Worked example: Young's modulus, longitudinal speed of sound and mean nearest-neighbour distance of crystals of space group Imm2

For 11 crystals of space group Imm2, the Young's modulus, longitudinal speed of sound and mean nearest-neighbour distance are given in the following table. The values were obtained from calculations with MACE-MPA-0+D3(BJ) in MACE.

| crystal | Young's modulus (GPa) | longitudinal speed of sound (km/s) | mean nearest-neighbour distance (Å) |
|---|---|---|---|
| BeHg4Te5 | 39 | 2.874 | 2.667 |
| In2BP3 | 69 | 4.885 | 2.171 |
| BaMgMnO3 | 131 | 5.538 | 2.204 |
| BaSc2TiO6 | 140 | 6.378 | 1.995 |
| LuYAl2O6 | 230 | 6.682 | 1.949 |
| HfTiSn2O8 | 234 | 6.796 | 2.013 |
| ScGa2N3 | 171 | 6.914 | 1.972 |
| Mg2Zn2SiSnO8 | 168 | 7.038 | 1.886 |
| SiGeSn2O8 | 239 | 7.309 | 1.868 |
| Al4GaP5 | 113 | 7.537 | 2.356 |
| Al2B3PN4 | 296 | 10.563 | 1.732 |

- As a rule, crystals with a larger mean nearest-neighbour distance are seen to have a lower Young's modulus, although there are exceptions.
- An exception to this tendency is formed by HfTiSn2O8 and Mg2Zn2SiSnO8. The mean nearest-neighbour distance of HfTiSn2O8 is larger (2.013 Å against 1.886 Å), yet its Young's modulus (234 GPa) is higher than that of Mg2Zn2SiSnO8 (168 GPa).
- The smallest mean nearest-neighbour distance in this set, 1.732 Å, belongs to Al2B3PN4, and the largest mean nearest-neighbour distance, 2.667 Å, belongs to BeHg4Te5.